Below you'll find minimum direct gap, mean nearest-neighbour distance and density for 11 crystals of space group I4/mmm. These are calculated values. I used GPAW 26.7.0 with LDA. The mean atomic mass column comes straight from the formula, not from the calculations. LDA usually gives volumes slightly smaller than measured. So the densities come out slightly too high.

| crystal | minimum direct gap (eV) | mean atomic mass (u) | mean nearest-neighbour distance (Å) | density (g/cm³) |
|---|---|---|---|---|
| Ba2GeO4 | 3.0 | 59 | 2.14 | 6.82 |
| SrCu2Se2 | 0.8 | 75 | 2.60 | 6.59 |
| Zr2N2O | 1.9 | 45 | 2.01 | 4.43 |
| Ca2ZrO4 | 3.3 | 34 | 2.06 | 4.07 |
| Ti2N2O | 0.9 | 28 | 1.87 | 3.40 |
| Al2Os | 1.2 | 81 | 2.59 | 10.02 |
| Ba2ZrO4 | 3.2 | 61 | 2.22 | 6.31 |
| Ba2SnO4 | 3.4 | 65 | 2.21 | 6.88 |
| BaCu2S2 | 0.2 | 66 | 2.51 | 6.09 |
| SnF4 | 3.7 | 39 | 1.93 | 5.31 |
| BaO2 | 1.9 | 56 | 1.84 | 5.97 |

Mean atomic mass and density tend to go together. Where the mean atomic mass is higher, the density is usually higher too. BaCu2S2 and Ba2GeO4 go against this. BaCu2S2 has the higher mean atomic mass of the two (66 u against 59 u), but its density is lower: 6.09 g/cm³ against 6.82 g/cm³. BaCu2S2 comes out less dense than Ba2GeO4. Its atoms are heavier, but its volume per atom is larger: 17.903 Å³ against 14.309 Å³. That is the whole reason.